## Films that contain germanium: minimum direct gap, electron affinity and ionisation energy

Below are minimum direct gap, electron affinity and ionisation energy for 12 films that contain germanium. Every value is a calculated result. The calculations used r2SCAN+rVV10 and were run in VASP 6.6.1. The crystal structures were relaxed beforehand with PBE.

| crystal | crystal structure | film | minimum direct gap (eV) | electron affinity (eV) | ionisation energy (eV) |
|---|---|---|---|---|---|
| SiGe5(11-20) | P3m1 | 8.1 Å, H-capped | 1.47 | 3.4 | 4.68 |
| GeSn(110) | zinc blende | 4.4 Å, H-capped | 1.99 | 3.4 | 5.10 |
| SiGe3(10-10) | P6_3mc | 13.9 Å, H-capped | 0.83 | 3.7 | 4.52 |
| ZrGeO4(100) | I-4m2 | 7.7 Å | 3.50 | 3.7 | 6.94 |
| Ge3Sn(11-20) | R3m | 8.5 Å, H-capped | 1.00 | 3.8 | 4.66 |
| GeSnS2(010) | Cm | 7.9 Å | 1.36 | 3.8 | 5.00 |
| Ge2Sb2Te5(010) | Cm | 12.2 Å | 0.65 | 4.1 | 4.71 |
| GeSnTeSe(11-20) | R3m | 19.1 Å | 0.62 | 4.2 | 4.79 |
| TiGe2O6(001) | C2 | 5.9 Å | 3.28 | 4.9 | 8.14 |
| Ge2N2O(110) | Imm2 | 11.8 Å | 2.24 | 5.1 | 7.13 |
| GeO2(0001) | P3_121 | 5.8 Å | 2.33 | 6.2 | 8.54 |
| GeSnO4(010) | Cmmm | 6.6 Å | 1.67 | 6.4 | 8.08 |

For ZrGeO4(100), the minimum direct gap is 3.50 eV. No other crystal in the table reaches this value. At the other end, GeSnTeSe(11-20) has the smallest minimum direct gap, 0.62 eV. In this table, a higher ionisation energy tends to go with a larger minimum direct gap. The tendency has exceptions.

The tendency does not hold for every pair. For GeSnTeSe(11-20), the ionisation energy is higher than for Ge3Sn(11-20) (4.79 eV and 4.66 eV), but the minimum direct gap is smaller (0.62 eV and 1.00 eV). The comparison of GeO2(0001) with ZrGeO4(100) gives another exception. GeO2(0001) reaches the higher ionisation energy of the two, with 8.54 eV for GeO2(0001) and 6.94 eV for ZrGeO4(100). For minimum direct gap, the value of GeO2(0001) is smaller, with 2.33 eV for GeO2(0001) and 3.50 eV for ZrGeO4(100). Consider the 5 crystals that contain oxygen. Their minimum direct gap averages 2.60 eV. The remaining crystals average 1.13 eV. TiGe2O6(001) and GeSnO4(010) have nearly the same ionisation energy, 8.14 eV and 8.08 eV. Their minimum direct gap differs clearly, with 3.28 eV for TiGe2O6(001) and 1.67 eV for GeSnO4(010).